### Work function and density of states near the Fermi level of films with (001) faces from calculation

For 8 films with (001) faces, the work function and density of states near the Fermi level given in the table were obtained from r2SCAN calculations performed with VASP 6.6.1. Structural relaxation preceded these calculations and was done with LDA.

```
crystal        crystal structure    film  work function (eV)  DOS within 0.2 eV of the Fermi level (states/eV per atom)
TiN(001)               rock salt  10.4 Å                 2.7                                                      0.393
MgAg2(001)                  Immm  17.7 Å                 4.1                                                      0.292
Co4Cu(001)                  Immm  12.2 Å                 4.2                                                      0.812
Ag(001)                      fcc  12.0 Å                 4.2                                                      0.240
W3Si4Ge2(001)               C2/m  13.7 Å                 4.3                                                      0.466
RhSn(001)                  P2_13  10.2 Å                 4.4                                                      0.492
VNi2(001)                   Immm  11.1 Å                 5.0                                                      1.123
RhRu2(001)                  C2/c  10.6 Å                 5.1                                                      1.153
```

Across the table, the work function generally follows the density of states near the Fermi level: where the density of states near the Fermi level is higher, the work function is usually larger too. Not all pairs follow the trend. For TiN(001), the density of states near the Fermi level is higher than for Ag(001) (0.393 states/eV per atom against 0.240 states/eV per atom), while the work function of TiN(001) (2.7 eV) is smaller than that of Ag(001) (4.2 eV). The density of states near the Fermi level ranges from 0.240 states/eV per atom for Ag(001) to 1.153 states/eV per atom for RhRu2(001).